**A table of band gap, formation energy and mean nearest-neighbour distance for crystals of space group Cm that contain oxygen**

Below are the band gap, formation energy and mean nearest-neighbour distance of 8 crystals of space group Cm that contain oxygen. They come from PBE calculations in VASP. The column for mean atomic mass is derived from the formula rather than calculated.

```
crystal     band gap (eV)  formation energy (eV/atom)  mean atomic mass (u)  mean nearest-neighbour distance (Å)
ZnGeO3              0.000                     −1.4127                  37.2                                 1.85
Zn2CdNiO4           0.000                     −1.0381                  45.7                                 2.01
FeRuBi2O6           0.000                     −1.0063                  67.1                                 2.03
La4TeS3O4           0.777                     −2.5926                  70.3                                 2.35
TaVO5               1.625                     −2.5463                  44.6                                 1.80
ScInO3              2.245                     −2.4764                  41.6                                 2.08
Mg2ScGa3O8          2.513                     −2.3520                  30.8                                 1.97
Sc3InO6             3.387                     −2.9358                  34.6                                 2.06
```

Formation energy and band gap mostly run in opposite directions. A higher formation energy usually comes with a smaller band gap. An exception is Mg2ScGa3O8. Its formation energy of −2.3520 eV/atom is higher than the −2.5926 eV/atom of La4TeS3O4. Its band gap of 2.513 eV is larger than the 0.777 eV of La4TeS3O4. On average, the band gap is 2.715 eV for the 3 crystals that contain scandium. For the rest, it is 0.480 eV.

Some of these crystals exist only on paper. The calculations do not show whether all of them can be made.